The following table brings together 14 crystals of space group P4/nmm, with elastic constant C44 and elastic constant C13 for each, as calculated with SevenNet-l3i5 in the program SevenNet 0.13.0.

| crystal | C44 (GPa) | C13 (GPa) |
|---|---|---|
| LiAlSi | 15 | 21.20 |
| MnAlSn | 27 | 30.42 |
| Gd2BiN | 13 | 34.34 |
| ThBiSe | 12 | 44.75 |
| MgAlSi | 2 | 49.54 |
| ThAsTe | 27 | 52.03 |
| MgGaN | 30 | 52.81 |
| ThTeO | 43 | 58.32 |
| LiAl2Cu2 | 23 | 61.53 |
| ZrAgSiAs | 36 | 77.62 |
| ThSeO | 45 | 85.18 |
| ThSO | 49 | 90.02 |
| Mg3SiO5 | 94 | 104.56 |
| ZnAlFe2Co4 | 103 | 161.98 |

In most cases, the crystals with the higher elastic constant C44 are also the ones with the higher elastic constant C13. LiAlSi and MgAlSi go against the tendency: LiAlSi has the higher elastic constant C44 of the two (15 GPa against 2 GPa), while its elastic constant C13 is lower (21.20 GPa against 49.54 GPa). Going down the group for one element while the rest stays fixed pushes the elastic constant C13 downwards without interruption: ThSO 90.02 GPa, ThSeO 85.18 GPa, ThTeO 58.32 GPa.